# Density, transverse speed of sound, elastic constant C44 and elastic constant C33 for a set of crystals of space group I-4m2

This table contains 13 crystals of space group I-4m2 and their density, transverse speed of sound, elastic constant C44 and elastic constant C33, each calculated with SevenNet-l3i5 in SevenNet 0.13.0.

```
crystal    density (g/cm³)  transverse speed of sound (km/s)  C44 (GPa)  C33 (GPa)
ScTaSi2O8            5.328                               4.3         94     472.57
YTaSi2O8             5.549                               4.0         83     453.90
ZrHf2TaN4           12.287                               2.8         68     503.96
AlGa2P3              3.450                               3.4         53     113.23
LaTaSi2O8            5.795                               3.3         50     407.94
Si2Ge3C              4.288                               2.8         48     149.30
VInSi2O8             4.611                               3.6         40     340.87
LaTa2CuO7            7.485                               2.7         38     117.81
Ga4InAs5             5.117                               2.3         34      82.97
Si2Sn3C              5.027                               2.2         33     105.62
HfNbO4               6.639                               2.1         23     175.63
ZnCd2Se3             5.261                               1.7         22      62.05
LaTi2TaO8            5.611                               2.2          5     331.36
```

Where the elastic constant C44 is higher, the transverse speed of sound is usually higher as well. The tendency does not hold for ZrHf2TaN4 and VInSi2O8. The elastic constant C44 of ZrHf2TaN4 is higher, 68 GPa against 40 GPa, but its transverse speed of sound, 2.8 km/s, is lower than that of VInSi2O8, 3.6 km/s. Moving down the group in the series ScTaSi2O8 4.3 km/s, YTaSi2O8 4.0 km/s, LaTaSi2O8 3.3 km/s, the transverse speed of sound drops at each step. For the 6 crystals that contain silicon, the mean transverse speed of sound is 3.4 km/s. For the remaining crystals it is 2.5 km/s. The highest transverse speed of sound in the table belongs to ScTaSi2O8, at 4.3 km/s. The lowest transverse speed of sound belongs to ZnCd2Se3, at 1.7 km/s.